This table collects our HSE06 results for the ionisation energy, band gap and electron affinity of 14 films with (001) faces that contain silicon. We run all calculations in VASP 6.6.1. These calculations start from structures that we relax beforehand with PBEsol.

| crystal | crystal structure | film | ionisation energy (eV) | band gap (eV) | electron affinity (eV) |
|---|---|---|---|---|---|
| Al2Si2O7(001) | – | 9 Å, Al at the surface | 8.24 | 6.53 | 1.7 |
| AlGaSi2O7(001) | – | 9 Å, Ga at the surface | 7.94 | 5.77 | 2.2 |
| SiGeN2O(001) | P2_1 | 4.8 Å | 7.39 | 3.90 | 3.5 |
| AlInSi2O7(001) | – | 9 Å, In at the surface | 5.98 | 3.53 | 2.4 |
| ScAlSi2O7(001) | – | 9 Å, Sc at the surface | 4.36 | 3.20 | 1.2 |
| SiGeO4(001) | P-42_1m | 16.7 Å | 7.68 | 2.76 | 4.9 |
| Si(001) | diamond | 6.8 Å, H-capped | 5.75 | 2.41 | 3.3 |
| TiSiO4(001) | P2_1 | 4.8 Å | 7.17 | 2.21 | 5.0 |
| SiGe2H(001) | – | 10 Å, H-capped, H at the surface | 4.96 | 1.65 | 3.3 |
| SiGeSn(001) | C2/m | 16.0 Å, H-capped | 4.92 | 1.22 | 3.7 |
| CaMgSi(001) | Pnma | 4.1 Å | 2.79 | 0.76 | 2.0 |
| SiSn(001) | Pmma | 18.1 Å, H-capped | 4.46 | 0.62 | 3.8 |
| PdRuSi2(001) | P2_1 | 4.7 Å | 5.10 | 0.55 | 4.5 |
| Mg6SiSn2(001) | Immm | 21.0 Å | 4.16 | 0.47 | 3.7 |

We see ionisation energy and band gap move together in most rows: a crystal with a higher ionisation energy usually has a larger band gap. PdRuSi2(001) and ScAlSi2O7(001) go against this tendency. The ionisation energy of PdRuSi2(001) is higher (5.10 eV against 4.36 eV), yet its band gap is smaller (0.55 eV against 3.20 eV). The tendency fails for SiGeO4(001) and AlInSi2O7(001) too. Here SiGeO4(001) reaches the higher ionisation energy (7.68 eV against 5.98 eV), and yet the band gap of SiGeO4(001) is smaller than that of AlInSi2O7(001), at 2.76 eV compared with 3.53 eV. CaMgSi(001) gives the lowest ionisation energy we find in this table, 2.79 eV, while Al2Si2O7(001) gives the highest ionisation energy, 8.24 eV. Averaged over the 7 crystals that contain oxygen, the ionisation energy is 6.97 eV, against 4.59 eV for the remaining crystals.